The effective electron mass and effective hole mass of crystals of space group P1

Calculated values of the effective electron mass and effective hole mass are given below for 14 crystals of space group P1. They were obtained with PBEsol, using Quantum ESPRESSO.

| crystal | electron mass (mₑ) | hole mass (mₑ) |
|---|---|---|
| GaIn5As2P4 | 0.03 | 0.09 |
| ZnCd3HgTe5 | 0.04 | 0.09 |
| Al4In6SbAs8P | 0.04 | 0.09 |
| Ga6In2SbAsP6 | 0.07 | 0.13 |
| Al3Ga2InAs4P2 | 0.09 | 0.18 |
| Mg3ZnSi4As8 | 0.15 | 0.24 |
| MgZn2CdO4 | 0.18 | 0.52 |
| Mg2Zn5CdO8 | 0.19 | 0.66 |
| SiGe3As4O2 | 0.28 | 0.43 |
| Mg3ZnSi4P8 | 0.32 | 0.40 |
| Mg3ZnSi4N8 | 0.36 | 1.21 |
| Li2SnS2O | 0.39 | 1.15 |
| Li3AlGa2SO5 | 0.39 | 1.05 |
| LiAg3C2O6 | 0.96 | 1.16 |

In the series Mg3ZnSi4N8 1.21 mₑ, Mg3ZnSi4P8 0.40 mₑ, Mg3ZnSi4As8 0.24 mₑ, in which a single element is replaced by the next one down its group, the effective hole mass falls at each step. As a rule, though not without exceptions, the crystals with the larger effective hole masses are also those with the larger effective electron masses.

An exception is provided by MgZn2CdO4 and Mg3ZnSi4P8. The effective hole mass is larger for MgZn2CdO4, at 0.52 mₑ compared with 0.40 mₑ, yet the effective electron mass of MgZn2CdO4 is smaller, at 0.18 mₑ compared with 0.32 mₑ. The 3 crystals that contain lithium have a mean effective hole mass of 1.12 mₑ, while the mean for the remaining crystals is 0.37 mₑ.